This table contains 11 crystals of space group P-62m that contain palladium. For each, the elastic constant C12, elastic constant C33 and lattice parameter c were calculated with MACE-MPA-0 in MACE.

```
crystal,C12 (GPa),C33 (GPa),c (Å)
Al2Pd,121.70,120,3.1055
NiPdGe,178.69,133,3.0138
MnPdSi,88.22,142,3.4103
Pd6Si2Ge,154.72,168,3.5773
Pd6SiGe2,130.17,173,3.5318
ScPdSi,68.13,176,3.8441
TiPdSi,87.92,207,3.7195
ZrPdSi,95.41,237,3.8895
InPd5,124.18,242,4.6495
PdWGe,201.74,287,3.7685
TaPdSi,138.72,305,3.8047
```

The lattice parameter c ranges from 3.0138 Å for NiPdGe to 4.6495 Å for InPd5. In most cases, a larger lattice parameter c goes with a higher elastic constant C33. The tendency does not hold for ScPdSi compared with PdWGe. Although the lattice parameter c of ScPdSi is larger, at 3.8441 Å against 3.7685 Å, its elastic constant C33 of 176 GPa is lower than the 287 GPa of PdWGe. ZrPdSi and TaPdSi form another exception. Of the two, ZrPdSi has the larger lattice parameter c, 3.8895 Å against 3.8047 Å, but its elastic constant C33 of 237 GPa is lower than the 305 GPa of TaPdSi. TiPdSi and PdWGe have nearly the same lattice parameter c (3.7195 Å and 3.7685 Å) but clearly different elastic constants C33 (207 GPa and 287 GPa).